For 13 crystals of two elements, we calculated the volume per atom and formation energy with RPBE, using SIESTA 5.4.2. The results are given below.

\begin{tabular}{lrr}
\hline
crystal & volume per atom (Å³) & formation energy (eV/atom) \\
\hline
AlN (WC type) & 9.2 & -0.60 \\
SiC (WC type) & 9.4 & 1.08 \\
NbO2 (P4\_2/mnm) & 12.2 & -2.53 \\
ZrC (rock salt) & 13.2 & -0.95 \\
Ta2O5 (Cmmm) & 14.3 & -2.73 \\
NiRu2 (fluorite) & 15.0 & 0.81 \\
NbCu (CsCl type) & 15.6 & 0.22 \\
TaAl3 (I4/mmm) & 16.0 & -0.32 \\
WMo (CsCl type) & 16.2 & -0.01 \\
Zr2P (P-62m) & 19.1 & -1.04 \\
GaAs (NiAs type) & 20.9 & -0.01 \\
Mg2Cd (Cmcm) & 22.1 & -0.10 \\
InS (rock salt) & 24.3 & -0.41 \\
\hline
\end{tabular}

SiC has the highest formation energy in the table, and Ta2O5 has the lowest formation energy. No systematic trend connects the formation energy with the volume per atom in the table.

Compared with measurement, RPBE usually gives slightly larger volumes and hence slightly lower densities.